**Calculated Young's modulus, bulk modulus and volume per atom for crystals that contain zirconium**

This table covers 6 crystals that contain zirconium. It shows Young's modulus, bulk modulus and volume per atom. These were computed with PBE+D3(BJ), using VASP.

| crystal | structure | Young's modulus (GPa) | bulk modulus (GPa) | volume per atom (Å³) |
|---|---|---|---|---|
| ZrHfI4Cl4 | P2 | 14.5 | 10.3 | 34.29 |
| ZrPtSn2Se8 | P2/m | 42.4 | 34.1 | 24.51 |
| Zr3HfSe8 | P-3m1 | 64.6 | 35.7 | 24.34 |
| ZrIN | Pmmn | 67.0 | 40.1 | 23.91 |
| Zr3Se4S2 | C2/m | 64.2 | 36.8 | 23.62 |
| Zr2HfSeS5 | P3m1 | 67.5 | 39.2 | 22.14 |

The volume per atom ranges from 22.14 Å³ for Zr2HfSeS5 to 34.29 Å³ for ZrHfI4Cl4. Crystals with a larger volume per atom mostly have a lower Young's modulus. Compare Zr3HfSe8 with Zr3Se4S2. Zr3HfSe8 has the larger volume per atom: 24.34 Å³ against 23.62 Å³. Its Young's modulus is higher, though: 64.6 GPa against 64.2 GPa. ZrPtSn2Se8 and Zr3HfSe8 have nearly the same volume per atom: 24.51 Å³ and 24.34 Å³. Their Young's modulus differs clearly: 42.4 GPa against 64.6 GPa.